Calculated density and mean nearest-neighbour distance for crystals that contain indium

The density and mean nearest-neighbour distance of 15 crystals that contain indium were calculated with r2SCAN in the unnamed plane-wave code and are gathered in the table that follows.

```
crystal              density (g/cm³)  mean nearest-neighbour distance (Å)
Zr4In2BO (P-3m1)               6.907                               2.5231
GaIn3N4 (Pm)                   6.749                               2.0518
GaInN2 (P-3m1)                 6.749                               2.0711
GaIn2 (fluorite)               6.525                               2.9139
GaInTe2 (I4/mcm)               5.903                               2.8369
AlIn5As3N3 (P3m1)              5.838                               2.2959
GaIn2Sb3 (I-4m2)               5.567                               2.7587
ZnInCuSe3 (Cm)                 5.554                               2.4478
GaInSbAs (P222_1)              5.518                               2.5905
In4SbAsP2 (I-42m)              5.208                               2.6229
Al4GaIn5Sb8As2 (C2)            5.074                               2.6667
GaInAsP (Cm)                   4.987                               2.4602
Ba2MgInGe2 (Pmm2)              4.915                               2.9859
AlInP2 (P4/mmm)                4.548                               2.6455
AlInP2 (Pmn2_1)                3.683                               2.4087
```

Plotted against each other, the mean nearest-neighbour distance and the density of these crystals scatter without a clear trend.